Covered here: 6 crystals of space group R-3m, each with its elastic constant C11, shear modulus and effective electron mass as calculated by rev-vdW-DF2 in VASP.

| crystal | C11 (GPa) | shear modulus (GPa) | electron mass (mₑ) |
|---|---|---|---|
| La2GeCl2 | 77.6 | 15.6 | 0.35 |
| La2GeBr2 | 66.1 | 14.2 | 0.36 |
| La2GeI2 | 57.9 | 13.1 | 0.36 |
| MgCl2 | 73.0 | 13.6 | 0.37 |
| SnPbCl4 | 38.0 | 7.7 | 0.67 |
| MnCl2 | 65.8 | 12.0 | 1.49 |

Shear modulus and elastic constant C11 tend to rise together here: where the shear modulus is higher, the elastic constant C11 is usually higher too. La2GeBr2 and MgCl2 run against this tendency: La2GeBr2 has the higher shear modulus of the two (14.2 GPa against 13.6 GPa), yet its elastic constant C11 is lower (66.1 GPa against 73.0 GPa). Averaged over the 3 crystals that contain lanthanum, the shear modulus is 14.3 GPa. For the rest, it is 11.1 GPa.